For this sheet I ran PBEsol+SOC calculations in VASP on 6 crystals that contain ruthenium. The table gives the resulting density of states near the Fermi level, net spin moment per atom and maximum atomic orbital moment. All structures were first relaxed with r2SCAN, and I used them as they were. Unlike the other columns, the mean atomic mass comes from the formula and not from any calculation.

```
crystal,mean atomic mass (u),DOS within 0.2 eV of the Fermi level (states/eV per atom),net moment per atom (μB),max. orbital moment of an atom (μB)
Ba2TiRuO6 (P4/mmm),51.96,0.4,0.08,0.01
Ca2LiRuO6 (I4/m),28.42,0.4,0.07,0.08
BaRuO3 (cubic perovskite),57.28,0.6,0.31,0.01
Fe2RuSn (F-43m),82.87,0.7,1.30,0.07
MnRu (Imma),78.00,1.0,1.64,0.03
Ni2Ru2SiGe (P4mm),70.04,1.1,0.25,0.05
```

Crystals with a larger net spin moment per atom mostly have a higher mean atomic mass as well. Not every pair follows this. For BaRuO3 the net spin moment per atom is 0.31 μB and for Ni2Ru2SiGe it is 0.25 μB, so BaRuO3 has the larger net spin moment per atom, yet the mean atomic mass of BaRuO3, 57.28 u, is lower than that of Ni2Ru2SiGe, 70.04 u. Among these crystals, the net spin moment per atom of MnRu is largest, at 1.64 μB, while that of Ca2LiRuO6 is smallest, at 0.07 μB.